**Computed lattice parameter a and formation energy for a set of crystals of space group P-6m2 that contain hydrogen**

This table gives calculated lattice parameter a and formation energy for 8 crystals of space group P-6m2 that contain hydrogen. The method is LDA, and the program is GPAW 26.7.0.

| crystal | a (Å) | formation energy (eV/atom) |
|---|---|---|
| Zn2PH | 3.912 | 0.119 |
| CaGeH4 | 3.621 | −0.094 |
| CaPbH4 | 3.839 | −0.152 |
| CaSnH4 | 3.777 | −0.161 |
| CaYGeH | 4.690 | −0.571 |
| BaCaH4 | 4.084 | −0.574 |
| CaScGeH | 4.469 | −0.643 |
| BaScGeH | 4.652 | −0.649 |

There is a tendency for the lattice parameter a to be smaller in crystals whose formation energy is higher. Zn2PH and CaSnH4 go against the tendency. With 0.119 eV/atom against −0.161 eV/atom, the formation energy of Zn2PH is higher, while its lattice parameter a, 3.912 Å, is larger than that of CaSnH4, 3.777 Å.

Whether every crystal here can actually be made is not answered by these calculations. Some are known only on paper.